### Minimum direct gap and birefringence of crystals that contain lithium

What follows is a table of 8 crystals that contain lithium. The minimum direct gap and birefringence given for each were calculated in the unnamed plane-wave code with r2SCAN. It should be kept in mind that such calculations say nothing about whether each of these crystals can actually be made. Some of them exist only on paper.

| crystal | structure | minimum direct gap (eV) | birefringence, extraordinary less ordinary index |
|---|---|---|---|
| LiAlO2 | I-42d | 6.110 | 0.02 |
| LiBr | rock salt | 5.876 | 0.00 |
| LiYS2 | I-42d | 3.538 | 0.05 |
| LiZnPS4 | I-4 | 3.503 | 0.02 |
| LiMg2InS4 | I-42m | 3.286 | 0.03 |
| SrLi2SnS4 | I-42m | 2.980 | -0.03 |
| ThLi2N2 | P-3 | 2.760 | -0.37 |
| LiPbBO4 | I-4 | 2.160 | 0.08 |

If one sorts the table by birefringence, the minimum direct gap shows no clear pattern along the list. The minimum direct gap spans a range from 2.160 eV for LiPbBO4 up to 6.110 eV for LiAlO2.